### Calculated formation energy and mean nearest-neighbour distance of crystals that contain selenium

Below are 9 crystals that contain selenium. Their formation energy and mean nearest-neighbour distance come from MACE-MPA-0 calculations run in MACE. The mean atomic mass is read off the formula, so it does not depend on the calculations.

| crystal | structure | formation energy (eV/atom) | mean atomic mass (u) | mean nearest-neighbour distance (Å) |
|---|---|---|---|---|
| HgSe | P3_221 | −0.176 | 140 | 2.55 |
| NaBiTeSe | P3m1 | −0.470 | 110 | 2.85 |
| GaInTeSe | P4_2/mcm | −0.406 | 98 | 2.76 |
| ZrHfSe4 | P-4m2 | −1.030 | 98 | 2.68 |
| Na2WSe4 | P-62m | −0.522 | 78 | 2.67 |
| GaCuSe2 | P3m1 | −0.428 | 73 | 2.42 |
| Ca2TeSe | P4mm | −1.828 | 72 | 3.04 |
| NiCuSe2S2 | P2/m | −0.162 | 57 | 2.31 |
| Mg4ZnSe5 | I4/m | −1.077 | 56 | 2.73 |

Of the crystals in the table, NiCuSe2S2 has the highest formation energy, −0.162 eV/atom, and Ca2TeSe the lowest, −1.828 eV/atom. As a tendency, the crystals with the higher formation energies are those with the smaller mean nearest-neighbour distances, with some exceptions. Compare GaInTeSe and Na2WSe4: the formation energy is −0.406 eV/atom for GaInTeSe and −0.522 eV/atom for Na2WSe4, while the mean nearest-neighbour distance is 2.76 Å and 2.67 Å. So here the higher formation energy goes with the larger mean nearest-neighbour distance. The same holds for NaBiTeSe against ZrHfSe4. With −0.470 eV/atom, the formation energy of NaBiTeSe is higher than that of ZrHfSe4 (−1.030 eV/atom), and still the mean nearest-neighbour distance of NaBiTeSe, 2.85 Å, is larger than that of ZrHfSe4, 2.68 Å.